## Lattice parameters a of crystals with the zinc-blende structure: calculated values

Calculations with revPBE+D4 in VASP provided the lattice parameters a of the 9 crystals with the zinc-blende structure collected in the following table. Unlike the other quantities, the mean atomic mass is determined by the formula alone and was not calculated.

| crystal | a (Å) | mean atomic mass (u) |
|---|---|---|
| AuW | 5.7614 | 190.4 |
| CdTe | 6.5174 | 120.0 |
| RhH | 4.0742 | 52.0 |
| ZnS | 5.3607 | 48.7 |
| GaF | 5.6491 | 44.4 |
| GaN | 4.4752 | 41.9 |
| AlN | 4.3453 | 20.5 |
| SiC | 4.3316 | 20.0 |
| BN | 3.5952 | 12.4 |

Among the crystals in the table, CdTe has the largest lattice parameter a, at 6.5174 Å, and BN has the smallest lattice parameter a, at 3.5952 Å. In general, the lattice parameter a tends to be larger where the mean atomic mass is higher. A counterexample is provided by RhH and GaN. With a mean atomic mass of 52.0 u, RhH exceeds the 41.9 u of GaN in this respect, yet its lattice parameter a is smaller: 4.0742 Å, as opposed to 4.4752 Å for GaN. In the series BN 3.5952 Å, AlN 4.3453 Å, GaN 4.4752 Å, a single element is replaced by the next one down its group of the periodic table, and the lattice parameter a rises at each step. Among the crystals in the table, 3 contain nitrogen. Their mean lattice parameter a is 4.1386 Å, compared with 5.2824 Å for the remainder.